Change in volume per atom and distance to the site's neighbours of point defects in crystals that contain carbon

This table lists the change in volume per atom and distance to the site's neighbours of 19 point defects in crystals that contain carbon. We calculate all values with SevenNet-0 in SevenNet.

| crystal | crystal structure | defect | change in volume (%) | mean distance to neighbours (Å) |
|---|---|---|---|---|
| Si2Ge3C | Imm2 | 16.7% Bi | 8.8 | 2.4137 |
| Si6SnC7 | R3m | 14.3% B | 3.6 | 2.0406 |
| NbC | I4/mmm | 12.5% S, +1.6% biaxial strain in the (001) plane | 3.4 | 2.4212 |
| Al4CO4 | Cmc2_1 | 6.25% Pb | 2.2 | 2.3122 |
| Ta6NbC7 | R-3m | 4.76% Si | 2.1 | 2.4761 |
| WSiC2 | P3m1 | Al-doped, cell of 32 atoms | 1.1 | 1.9823 |
| TiC | rock salt | B-doped, cell of 54 atoms | 0.4 | 2.2419 |
| Rb2PdC2 | P-3m1 | B-doped, −0.75% biaxial strain in the (0001) plane, cell of 30 atoms | 0.4 | 1.4035 |
| TaNbC2 | P-6m2 | O-doped, cell of 32 atoms | 0.1 | 2.4105 |
| Hf2Nb2Mo2C5 | Cm | 16.7% W | 0.1 | 2.1834 |
| Hf2Ti3C5 | R-3m | 11.1% W | -0.1 | 2.1785 |
| Ti3CN2 | P-3m1 | O-doped, cell of 24 atoms | -0.2 | 2.1449 |
| ZnHgC2O6 | R-3 | Ag-doped, cell of 40 atoms | -0.3 | 2.4109 |
| CrMoC2 | P6_3/mmc | 25% Co | -0.3 | 2.0953 |
| TiSiC2 | P3m1 | N-doped, cell of 36 atoms | -0.5 | 1.9852 |
| Nb3CN2 | P-6m2 | W-doped, cell of 24 atoms | -0.7 | 2.2346 |
| Si6GeC | P3m1 | P-doped, cell of 32 atoms | -1.1 | 2.3060 |
| LaNbInC | P6_3mc | 25% Al | -1.9 | 3.3367 |
| KSrCO3F | Amm2 | Y-doped, +2% biaxial strain in the (11-20) plane, cell of 28 atoms | -1.9 | 2.4396 |

The change in volume per atom and the distance to the site's neighbours show no clear relation in this table.